The following values of estimated Vickers hardness and elastic constant C11 were obtained by calculation for 19 crystals of three elements. All calculations used PBE as implemented in VASP 6.6.1.

| crystal | structure | estimated Vickers hardness (GPa) | C11 (GPa) |
|---|---|---|---|
| Al3P2N | I-4m2 | 8.51 | 197 |
| Al5AsP4 | R3m | 6.89 | 149 |
| AlGa2Sb3 | I-4m2 | 4.39 | 90 |
| Ga3As2P | I-4m2 | 6.63 | 132 |
| InAlN2 | R3m | 11.26 | 264 |
| Si5SnC6 | P31m | 24.33 | 436 |
| Si6GeSn | P-42m | 7.94 | 129 |
| GaAlN2 | P-4m2 | 16.73 | 367 |
| Al4AsP3 | P-4m2 | 6.83 | 148 |
| Si4GeSn | P3m1 | 7.43 | 141 |
| Al2AsP | R3m | 6.53 | 140 |
| Si7GeC8 | P3m1 | 27.26 | 474 |
| AlInAs2 | P3m1 | 4.64 | 101 |
| GaAlAs2 | P3m1 | 5.92 | 122 |
| Si3Ge3N8 | R3 | 18.44 | 411 |
| GaAlN2 | R3m | 16.73 | 366 |
| Ga2BAs3 | P3m1 | 7.38 | 135 |
| In3SbP2 | I-4m2 | 3.80 | 88 |
| Al2AsP | P2_13 | 6.96 | 131 |

The data show that a higher estimated Vickers hardness is usually found alongside a higher elastic constant C11. Compared with Si6GeSn, Al4AsP3 has a higher elastic constant C11, 148 GPa against 129 GPa. Its estimated Vickers hardness, however, is lower: 6.83 GPa against 7.94 GPa. The 5 crystals that contain silicon have a mean estimated Vickers hardness of 17.08 GPa. The others have a mean of 8.09 GPa.